**Maximum gap near the Fermi level and distance to the site's neighbours for a set of point defects in crystals that contain nitrogen**

This table summarizes calculated values of maximum gap near the Fermi level and distance to the site's neighbours for 11 point defects in crystals that contain nitrogen. Each value comes from PBEsol, as implemented in Quantum ESPRESSO 7.5.

```
crystal     crystal structure                                                                 defect  max. gap near the Fermi level (eV)  mean distance to neighbours (Å)
ScAl2GaN4                P3m1                                             Si-doped, cell of 32 atoms                               2.335                           1.7986
Si3N4                   I-43d                                                                6.25% O                               3.631                           1.8189
SiN2                     Pa-3                                             Al-doped, cell of 24 atoms                               4.889                           1.9688
GaAlN2                   P3m1                                                                 25% Zn                               2.490                           1.9958
AlGa2N3                  P3m1                                                                8.33% O                               1.825                           2.0035
Sc2GaN3                 P-3m1                                             Si-doped, cell of 24 atoms                               0.463                           2.0160
Ge3N4                   I-43d                                                               16.7% In                               1.216                           2.0386
Al5InN6                  P3m1                                                               6.67% Mg                               1.896                           2.0574
Sc2AlIn2N5                R3m                                             Cd-doped, cell of 40 atoms                               0.726                           2.2970
SrZnNF                 P4/nmm                                                                 25% La                               1.327                           2.4262
Zr2SN2                   C2/m  Cl-doped, +2.4% biaxial strain in the (11-20) plane, cell of 35 atoms                               0.625                           3.2129
```

Of all entries, Al-doped SiN2 shows the largest maximum gap near the Fermi level and Si-doped Sc2GaN3 the smallest. On the whole, the distance to the site's neighbours is smaller where the maximum gap near the Fermi level is larger, although the trend is not strict. Among the departures from this tendency is SrZnNF with 25% La. Its maximum gap near the Fermi level of 1.327 eV exceeds the 0.463 eV of Si-doped Sc2GaN3, whereas its distance to the site's neighbours (2.4262 Å) is larger than the 2.0160 Å found for Si-doped Sc2GaN3.